**Minimum direct gap and ionisation energy across films with (11-20) faces**

Each of the 9 films with (11-20) faces below appears with its minimum direct gap and ionisation energy. The values come from calculations with WC in SIESTA.

| crystal | crystal structure | film | minimum direct gap (eV) | ionisation energy (eV) |
|---|---|---|---|---|
| In2PN(11-20) | P3m1 | 5.8 Å | 0.741 | 5.17 |
| SrCuSb(11-20) | P6_3/mmc | 6.7 Å | 0.262 | 3.57 |
| BaAgAs(11-20) | P6_3/mmc | 9.1 Å | 0.571 | 3.15 |
| AlInAs2(11-20) | R3m | 4.2 Å | 1.869 | 5.30 |
| CsBiHF5(11-20) | – | 8 Å, H at the surface | 3.265 | 8.01 |
| K4NaCl5(11-20) | R-3m | 6.6 Å | 4.508 | 5.33 |
| In2SbAs(11-20) | R3m | 4.5 Å | 1.594 | 4.92 |
| CaHgI2F2(11-20) | R-3m | 7.8 Å | 2.330 | 6.04 |
| Si7C(11-20) | P3m1 | 9.1 Å | 0.648 | 4.83 |

CsBiHF5(11-20) has the highest ionisation energy in the table, 8.01 eV, and BaAgAs(11-20) the lowest, 3.15 eV. The ionisation energy and the minimum direct gap mostly rise together in this table. One exception involves In2PN(11-20) and In2SbAs(11-20). Although In2PN(11-20) has the higher ionisation energy, with 5.17 eV against 4.92 eV, its minimum direct gap of 0.741 eV is smaller than that of In2SbAs(11-20), 1.594 eV. For AlInAs2(11-20) the ionisation energy is 5.30 eV and for K4NaCl5(11-20) it is 5.33 eV, almost the same, but the minimum direct gap reaches 1.869 eV and 4.508 eV respectively.